# Band gaps for a set of crystals that contain titanium

For 16 crystals that contain titanium, the table gives band gaps. The values come from PBEsol+U calculations that I run in Quantum ESPRESSO. These values use structures that I first relax with r2SCAN. The column with the mean atomic mass needs no calculation beyond the formula.

```
crystal,structure,band gap (eV),mean atomic mass (u)
HfTiO4,Pmmm,2.2,48.39
ZrHfTi2O8,Pmmm,2.2,41.12
TiO2,I4_1/amd,2.5,26.62
TiSiO4,Pmn2_1,1.9,23.32
Sr2TiPbO6,Amm2,0.9,52.63
TiSiGeO6,P2,4.3,27.18
TiSnO4,I-4m2,2.7,38.43
Ba2HfTiO6,Fm-3m,2.6,59.70
Ca2TiPbO6,Amm2,1.0,43.12
BaCaTi2O6,Amm2,2.4,36.91
Ti2GeO6,C222,4.0,29.37
MgTiO3,P4mm,3.2,24.03
ZrTi2Pb3O9,P4/mmm,1.9,63.50
TiVF6,Fm-3m,1.0,26.60
TiGe2O6,C222,4.2,32.12
Ba4Zr2HfTiO12,I4mm,2.8,57.51
```

Here the mean atomic mass and the band gap seem unrelated, at least in any way the table makes clear. This kind of calculation leaves open whether each of these crystals can be made, and a few of them exist only on paper.